We calculated the maximum atomic spin moments of 10 crystals of two elements with PBE in GPAW 26.7.0 and list the results below. The crystal structures had been relaxed beforehand with LDA. Unlike the other columns, the mean atomic mass comes from the formula, not from the calculations.

```
crystal   structure  mean atomic mass (u)  max. spin moment of an atom (μB)
Mn2As        P4/nmm                 61.60                             2.324
Fe3C           Pnma                 44.89                             1.720
NiPt3    Cu3Au type                160.98                             0.604
NiPt        WC type                126.89                             0.811
Ni2Pt          Cmcm                104.16                             0.721
Fe2As        P4/nmm                 62.20                             1.905
MnHg      CsCl type                127.76                             3.444
MnTe2          Pa-3                103.38                             1.229
Ni2Pt        I4/mmm                104.16                             0.683
MnAu      CsCl type                125.95                             3.582
```

No crystal in the table exceeds MnAu in maximum atomic spin moment, at 3.582 μB, and none falls below NiPt3, at 0.604 μB. Ranked by maximum atomic spin moment, the crystals show no orderly sequence in mean atomic mass. Splitting the table into the 4 crystals that contain platinum and the rest gives a mean maximum atomic spin moment of 0.705 μB for the first group and 2.367 μB for the second.